### Minimum direct gaps of crystals that contain aluminium

Let us work through a set of 19 crystals that contain aluminium. Their minimum direct gaps were calculated with GPAW at the GLLB-SC level and are listed below. All crystal structures were first relaxed with LDA, and the calculations were then done on those structures. The mean atomic mass listed here follows from the formula and does not depend on the calculations.

| crystal | mean atomic mass (u) | minimum direct gap (eV) |
|---|---|---|
| AlGa3Sb4 (Amm2) | 90.40 | 0.7 |
| AlIn3As4 (Cm) | 83.89 | 0.9 |
| Al5InSb6 (P31m) | 81.69 | 1.7 |
| Ta3Al3N8 (P-6) | 52.56 | 3.2 |
| AlInCu2O4 (C2/m) | 41.61 | 2.7 |
| Al2AsP (P3m1) | 39.96 | 3.4 |
| Ga3AlN4 (Cm) | 36.52 | 4.1 |
| Al3AsP2 (Imm2) | 36.30 | 2.6 |
| Al3AsP2 (P3m1) | 36.30 | 3.5 |
| Al2GaP3 (P3m1) | 36.10 | 3.4 |
| Sc8AlInN10 (P2/m) | 32.08 | 1.7 |
| GaAlN2 (P3m1) | 31.18 | 4.8 |
| GaAlN2 (Pmc2_1) | 31.18 | 5.0 |
| AlP (wurtzite) | 28.98 | 4.0 |
| ScAlN2 (P-6m2) | 24.99 | 3.7 |
| Al2CS (R3m) | 24.51 | 2.9 |
| AlN (wurtzite) | 20.49 | 6.8 |
| Al2O3 (C2/m) | 20.39 | 8.5 |
| AlB5N6 (Cm) | 13.76 | 8.1 |

Of all the crystals listed, Al2O3 has the largest minimum direct gap, 8.5 eV, while AlGa3Sb4 has the smallest, 0.7 eV. As a rule, a higher mean atomic mass tends to come with a smaller minimum direct gap in this table, though not in every case. Compare Ga3AlN4 and Al2CS. Ga3AlN4 has the higher mean atomic mass, 36.52 u against 24.51 u. But its minimum direct gap, 4.1 eV, is larger than the 2.9 eV of Al2CS.